Calculated values of the density and mean nearest-neighbour distance are reported here for 13 crystals that contain selenium. All calculations were carried out in the unnamed code at the HSE06 level.

<table>
<tr><th>crystal</th><th>structure</th><th>density (g/cm³)</th><th>mean nearest-neighbour distance (Å)</th></tr>
<tr><td>Bi2SeO2</td><td>I4/mmm</td><td>9.6</td><td>2.5027</td></tr>
<tr><td>LuSe</td><td>rock salt</td><td>9.5</td><td>2.8104</td></tr>
<tr><td>Pb2TeSe</td><td>C2/m</td><td>8.1</td><td>3.1026</td></tr>
<tr><td>HfSe2</td><td>P4_2/nmc</td><td>7.9</td><td>2.6626</td></tr>
<tr><td>Pb2SeS</td><td>P4/mmm</td><td>7.8</td><td>3.0359</td></tr>
<tr><td>SnPb4TeSe4</td><td>R3m</td><td>7.7</td><td>3.0800</td></tr>
<tr><td>TiPbSe3</td><td>P4mm</td><td>5.7</td><td>2.5148</td></tr>
<tr><td>CdSe</td><td>zinc blende</td><td>5.5</td><td>2.6603</td></tr>
<tr><td>ZnSe</td><td>P6_3mc</td><td>5.2</td><td>2.4683</td></tr>
<tr><td>ZnBeTeSe</td><td>P222_1</td><td>5.1</td><td>2.3830</td></tr>
<tr><td>ZnBeTeSe</td><td>Ima2</td><td>5.1</td><td>2.3732</td></tr>
<tr><td>ZnBeTeSe</td><td>I-4m2</td><td>5.1</td><td>2.3778</td></tr>
<tr><td>Cu2Se</td><td>Pn-3m</td><td>4.7</td><td>2.2708</td></tr>
</table>

Of all entries, Bi2SeO2 has the highest density, at 9.6 g/cm³, while Cu2Se has the lowest, at 4.7 g/cm³. Where the mean nearest-neighbour distance is larger, the density is mostly higher too. This tendency is not followed by SnPb4TeSe4 and Bi2SeO2. Although SnPb4TeSe4 has the larger mean nearest-neighbour distance (3.0800 Å, compared with 2.5027 Å for Bi2SeO2), its density of 7.7 g/cm³ is lower than the 9.6 g/cm³ of Bi2SeO2. For the 4 entries that contain zinc, the mean density comes to 5.1 g/cm³. The other entries give a mean of 7.4 g/cm³. The mean nearest-neighbour distance of HfSe2, 2.6626 Å, is close to that of CdSe, 2.6603 Å. The density, however, is 7.9 g/cm³ for HfSe2 and 5.5 g/cm³ for CdSe.